## Calculated volume per atom, density of states near the Fermi level and density of crystals of four elements

For this report, the volume per atom, density of states near the Fermi level and density of 15 crystals of four elements were calculated with vdW-DF-cx using SIESTA 5.4.2, and the results are collected in the following table. It should be said that the mean atomic mass does not come from the calculations but simply from the formula of each crystal.

```
crystal      structure  volume per atom (Å³)  mean atomic mass (u)  DOS within 0.2 eV of the Fermi level (states/eV per atom)  density (g/cm³)
InBSbN             R3m                  17.5                 65.35                                                        0.1             6.19
LiMgAuSn         F-43m                  18.6                 86.73                                                        0.2             7.74
ZrHfTe3Se3          Pm                  26.1                111.18                                                        0.2             7.07
BaCaNb2O6         P4mm                  13.3                 45.92                                                        0.2             5.74
ZrHf3Si3Ge          Pm                  17.3                 97.95                                                        0.3             9.38
CoPtIr2Si4          Pm                  13.9                 93.85                                                        0.3            11.19
CoNi2PtSi4          Pm                  12.8                 60.47                                                        0.3             7.87
NiPt3Si2Ge2         Pm                  15.2                105.67                                                        0.3            11.58
LaYC2I2             Cm                  25.8                 84.27                                                        0.3             5.43
CoPt3Si2Ge2         Pm                  15.0                105.70                                                        0.3            11.71
Zr2Ti2NbN5        Immm                  10.8                 44.11                                                        0.4             6.81
Ti2TaNbN4         P2/m                  10.1                 53.20                                                        0.4             8.79
ZrTa3Si3Ge          Pm                  16.1                 98.87                                                        0.5            10.22
HfV2CN2           P3m1                   9.8                 53.40                                                        0.6             9.06
HfTiV2Si4          R3m                  15.0                 55.07                                                        0.8             6.10
```

At 26.1 Å³, the volume per atom of ZrHfTe3Se3 is the largest in the table, whereas HfV2CN2 has the smallest volume per atom, with 9.8 Å³. The mean atomic mass and the volume per atom appear to be linked, since a higher mean atomic mass generally comes with a larger volume per atom in this set. An example that breaks the trend is CoPt3Si2Ge2, whose mean atomic mass of 105.70 u is higher than the 84.27 u of LaYC2I2, but whose volume per atom of 15.0 Å³ is smaller than the 25.8 Å³ of LaYC2I2. The 3 crystals that contain niobium have a mean volume per atom of 11.4 Å³, compared with 16.9 Å³ for the rest.